# A look at crystals of four elements through their Debye temperature, elastic constant C33 and minimum optical phonon frequency

None of the numbers in this table were measured. They are the Debye temperature, elastic constant C33 and minimum optical phonon frequency of 8 crystals of four elements, computed with PET-OMat-S in UPET.

```
crystal            elastic Debye temperature (K)  C33 (GPa)  min. optical phonon at Γ (cm⁻¹)
K4BeAsP (R3m)                                212         41                               48
Zr2Hf2NbN5 (R-3m)                            530        374                               80
HfTa4W2C7 (R3m)                              530        519                               61
SrHfSb2Te2 (P4mm)                            189         75                               45
Y2ScInN4 (R-3m)                              554        312                               90
LaTiBi2O6 (R3)                               247         91                               66
MgZnHgTe3 (P3m1)                             167         63                               25
Cd2GePbAs4 (I-4)                             199         61                               36
```

Of all the crystals in the table, Y2ScInN4 has the highest Debye temperature, at 554 K, and MgZnHgTe3 has the lowest, at 167 K. The minimum optical phonon frequency and the Debye temperature are broadly linked, in that crystals with a higher minimum optical phonon frequency mostly show a higher Debye temperature. The tendency does not hold everywhere. Compared with Cd2GePbAs4, SrHfSb2Te2 has a higher minimum optical phonon frequency (45 cm⁻¹ against 36 cm⁻¹) but a lower Debye temperature (189 K against 199 K).